For 13 manganese-doped crystals that contain platinum, the table gives the density of states near the Fermi level, distance to the site's neighbours, change in volume per atom and maximum atomic spin moment as calculated with PBEsol in the unnamed code.

| crystal | crystal structure | defect | DOS within 0.4 eV of the Fermi level (states/eV per atom) | mean distance to neighbours (Å) | change in volume (%) | max. spin moment of an atom (μB) |
|---|---|---|---|---|---|---|
| Ni3Pt | Cu3Au type | Mn-doped, cell of 32 atoms | 1.510 | 2.555 | 0.45 | 3.1 |
| NiPt3 | Cu3Au type | Mn-doped, cell of 32 atoms | 1.396 | 2.711 | 0.41 | 3.5 |
| Co3Ni3Pt2 | Pmmm | Mn-doped, cell of 32 atoms | 1.205 | 2.579 | 0.56 | 3.2 |
| FeCo3Ni3Pt | P-4m2 | Mn-doped, cell of 32 atoms | 1.111 | 2.560 | 0.45 | 2.9 |
| Fe3Ni4Pd3Pt2 | P2/m | Mn-doped, cell of 24 atoms | 0.917 | 2.595 | -0.91 | 3.2 |
| FePt3 | P4/mmm | Mn-doped, cell of 32 atoms | 0.914 | 2.738 | 0.19 | 3.8 |
| FeCoPt2 | P4/mmm | Mn-doped, cell of 32 atoms | 0.891 | 2.669 | 0.15 | 3.3 |
| Pt2WMo | Pmm2 | Mn-doped, cell of 32 atoms | 0.662 | 2.758 | -0.44 | 3.0 |
| TiPt3 | Cu3Au type | Mn-doped, cell of 32 atoms | 0.605 | 2.715 | -0.65 | 2.5 |
| PdPtTe4 | P2/m | Mn-doped, cell of 24 atoms | 0.472 | 2.635 | -0.08 | 2.7 |
| Al2Pt | antifluorite | Mn-doped, cell of 24 atoms | 0.470 | 2.470 | -0.84 | 1.2 |
| In2Pt | antifluorite | Mn-doped, cell of 24 atoms | 0.432 | 2.737 | 0.01 | 3.1 |
| Mg2Pt | I4/mcm | Mn-doped, cell of 24 atoms | 0.338 | 2.650 | -1.10 | 4.0 |

Crystals with a larger change in volume per atom tend to have a higher density of states near the Fermi level as well, although the trend is not strict. Mn-doped In2Pt departs from this trend: its change in volume per atom is larger than that of Mn-doped Fe3Ni4Pd3Pt2 (0.01 % against -0.91 %), yet its density of states near the Fermi level is lower (0.432 states/eV per atom against 0.917 states/eV per atom).

Of all crystals listed, Mn-doped Co3Ni3Pt2 shows the largest change in volume per atom, at 0.56 %, while Mn-doped Mg2Pt shows the smallest, at -1.10 %. Crystals that contain cobalt, 3 in number, reach a mean change in volume per atom of 0.39 %, while the others reach -0.30 %.